### Worked example: surface energy and density of states near the Fermi level for films that contain boron

The surface energy and density of states near the Fermi level of 8 films that contain boron are given below. These values come from calculations with PBE in FLEUR.

| crystal | crystal structure | film | surface energy (J/m²) | DOS within 0.2 eV of the Fermi level (states/eV per atom) |
|---|---|---|---|---|
| VB(110) | rock salt | 10.6 Å | 3.964 | 0.70 |
| TiBeB(11-20) | P-6m2 | 8.2 Å | 3.321 | 0.57 |
| TaB(110) | rock salt | 11.4 Å | 4.099 | 0.54 |
| Nb3B2(100) | P4/mbm | 12.4 Å | 3.144 | 0.52 |
| VB2(11-20) | P6/mmm | 9.0 Å | 3.156 | 0.44 |
| NiB(001) | Cmcm | 10.4 Å | 2.489 | 0.32 |
| Be2B(111) | antifluorite | 10.6 Å | 1.817 | 0.31 |
| NbB(001) | Cmcm | 9.5 Å | 3.217 | 0.31 |

Next we compare the surface energy with the density of states near the Fermi level. Crystals with a higher surface energy mostly have a higher density of states near the Fermi level as well. NbB(001) and Nb3B2(100) run against this tendency. Although NbB(001) has the higher surface energy (3.217 J/m², compared with 3.144 J/m² for Nb3B2(100)), its density of states near the Fermi level of 0.31 states/eV per atom is lower than the 0.52 states/eV per atom of Nb3B2(100).